# Table of maximum gap near the Fermi level and maximum atomic spin moment: point defects in crystals that contain oxygen

This table holds the maximum gap near the Fermi level and maximum atomic spin moment of 11 point defects in crystals that contain oxygen, calculated with rSCAN in VASP. The structures were relaxed beforehand with PBEsol, not with the method used here.

```
crystal,crystal structure,defect,max. gap near the Fermi level (eV),max. spin moment of an atom (μB)
SiO2,C222_1,12.5% As,2.196,0.41
ScAl2GaO6,R3,"Ga vacancy, cell of 39 atoms",4.893,0.44
SiGeO4,Cmmm,"Ge vacancy, +2% biaxial strain in the (001) plane, cell of 23 atoms",3.161,0.53
Ga2O3,R-3c,"Ga vacancy, cell of 39 atoms",2.996,0.47
HfZn2GeO6,R3,"Nb-doped, cell of 40 atoms",3.676,0.76
RbTlO,P4/nmm,"P-doped, cell of 24 atoms",0.371,0.23
KTaO3,cubic perovskite,"As-doped, cell of 40 atoms",0.678,0.41
BaTiO3,R3m,"In-doped, cell of 35 atoms",2.803,0.07
Li2MnSiO4,I-42m,"Si-on-Mn antisite, cell of 32 atoms",1.102,4.46
GaAgO2,R-3m,"O interstitial, cell of 29 atoms",0.549,0.64
Ge3SnO8,Immm,"Ge vacancy (site 2 of 2), cell of 35 atoms",1.633,0.52
```

In this set, knowing the maximum gap near the Fermi level of a crystal tells me little about its maximum atomic spin moment. Of all entries, the Si-on-Mn antisite in Li2MnSiO4 comes out with the largest maximum atomic spin moment (4.46 μB). The smallest maximum atomic spin moment is that of In-doped BaTiO3, at 0.07 μB.